Here are the mean nearest-neighbour distance and density for 11 crystals that contain cobalt. All values were calculated with PET-OMat-S, using UPET 0.3.1.

| crystal | mean nearest-neighbour distance (Å) | density (g/cm³) |
|---|---|---|
| Co5AuSn2 (Amm2) | 2.57 | 10.81 |
| TiCoF6 (Fm-3m) | 1.91 | 3.03 |
| CoCu3 (Pmmm) | 2.50 | 8.95 |
| ThCo5 (P6/mmm) | 2.51 | 10.43 |
| Co3PtSi8 (Pmmm) | 2.34 | 6.04 |
| Co2Ni3Pd2Pt (Pmm2) | 2.57 | 11.49 |
| Co9Rh2Ir (P-62m) | 2.49 | 10.79 |
| CoPd4PtSi2Ge (Pm) | 2.45 | 10.36 |
| Fe7Co5Ni2 (Cmmm) | 2.44 | 8.30 |
| CoNi (WC type) | 2.48 | 9.04 |
| ZrHfCo4 (F-43m) | 2.57 | 10.31 |

- On the whole, the mean nearest-neighbour distance tends to be larger where the density is higher.
- This does not hold for Co9Rh2Ir and ZrHfCo4. Although Co9Rh2Ir has a higher density, 10.79 g/cm³ against 10.31 g/cm³, its mean nearest-neighbour distance of 2.49 Å is smaller than the 2.57 Å of ZrHfCo4.
- The density ranges from 3.03 g/cm³ for TiCoF6 to 11.49 g/cm³ for Co2Ni3Pd2Pt.